## Maximum shift of a host atom and outward shift of the neighbours of germanium vacancies

We ran r2SCAN calculations in VASP for 15 germanium vacancies. The table gives the resulting maximum shift of a host atom and outward shift of the neighbours for each of them.

\begin{tabular}{lrrrr}
\hline
crystal & crystal structure & defect & max. shift of a host atom (Å) & mean outward shift of neighbours (Å) \\
\hline
GeTe & R3m & Ge vacancy, cell of 31 atoms & 0.150 & 0.0 \\
Ge4Te3S & Pm & Ge vacancy (next to 1 S and 5 Te), cell of 31 atoms & 0.269 & 0.0 \\
TiSiGe & Fdd2 & Ge vacancy, cell of 35 atoms & 0.148 & 0.0 \\
W2Si3Ge & Amm2 & Ge vacancy, cell of 35 atoms & 0.196 & -0.1 \\
BaAlGe & P-6m2 & Ge vacancy, cell of 23 atoms & 0.076 & -0.1 \\
Si13Ge3 & R3m & Ge vacancy (site 3 of 3), cell of 31 atoms & 0.433 & -0.1 \\
Si3Ge & Pmma & Ge vacancy, cell of 31 atoms & 0.367 & -0.1 \\
SiGeSn & P3m1 & Ge vacancy (next to 1 Ge and 3 Sn), cell of 23 atoms & 0.215 & -0.2 \\
SiGe7 & P-4m2 & Ge vacancy (site 1 of 4), cell of 31 atoms & 0.315 & -0.2 \\
Si5Ge & Imm2 & Ge vacancy, cell of 29 atoms & 0.487 & -0.2 \\
Si6Ge5Sn & P3m1 & Ge vacancy (site 1 of 5), cell of 35 atoms & 0.275 & -0.3 \\
Si5Ge7 & Pm & Ge vacancy (site 5 of 7), cell of 23 atoms & 0.464 & -0.3 \\
SiGeO4 & I-4 & Ge vacancy, cell of 29 atoms & 0.994 & -0.3 \\
Si2GeC & R3m & Ge vacancy, cell of 27 atoms & 0.498 & -0.4 \\
Si3Ge3Sn2 & Pm & Ge vacancy (next to 2 Ge and 2 Si), cell of 31 atoms & 2.248 & -0.6 \\
\hline
\end{tabular}

Looking at the maximum shift of a host atom column, the values range from 0.076 Å for the Ge vacancy in BaAlGe up to 2.248 Å for the Ge vacancy in Si3Ge3Sn2. In most cases, the crystal with the larger outward shift of the neighbours has the smaller maximum shift of a host atom. This does not hold for the Ge vacancy in Ge4Te3S and the Ge vacancy in BaAlGe. The outward shift of the neighbours of the Ge vacancy in Ge4Te3S is larger (0.0 Å against -0.1 Å), but its maximum shift of a host atom of 0.269 Å is larger than the 0.076 Å of the Ge vacancy in BaAlGe. If you take only the 3 crystals that contain tin, the mean maximum shift of a host atom is 0.913 Å, compared with 0.366 Å for the rest.